### Crystals of space group Pmm2 and their density, mean nearest-neighbour distance and formation energy

I ran PET-OMat-S calculations in UPET for 10 crystals of space group Pmm2. The table gives their density, mean nearest-neighbour distance and formation energy.

```
crystal        density (g/cm³)  mean nearest-neighbour distance (Å)  formation energy (eV/atom)
FeNi                       8.5                                 2.49                      −0.021
Zn4SeS3                    4.3                                 2.37                      −0.787
CrNi6Mo                    9.1                                 2.48                      −0.054
Co4Ni2Cu5Pt               10.2                                 2.49                       0.066
InCu6Bi                    9.6                                 2.60                       0.095
Al3In3Sb2AsP3              4.3                                 2.52                      −0.271
NiRu                      10.7                                 2.53                       0.101
MnNiPd2                    9.7                                 2.62                      −0.113
ZrHfSiGeS2                 7.0                                 2.64                      −1.143
CoPdBiAs                  10.1                                 2.54                      −0.079
```

Crystals with a higher formation energy mostly have a higher density as well. It is a tendency, not a strict rule. Compare FeNi with MnNiPd2. FeNi has the higher formation energy of the two, −0.021 eV/atom against −0.113 eV/atom. Its density is still lower, 8.5 g/cm³ against 9.7 g/cm³. Averaged over the 5 crystals that contain nickel, the formation energy is −0.004 eV/atom. For the rest it is −0.437 eV/atom.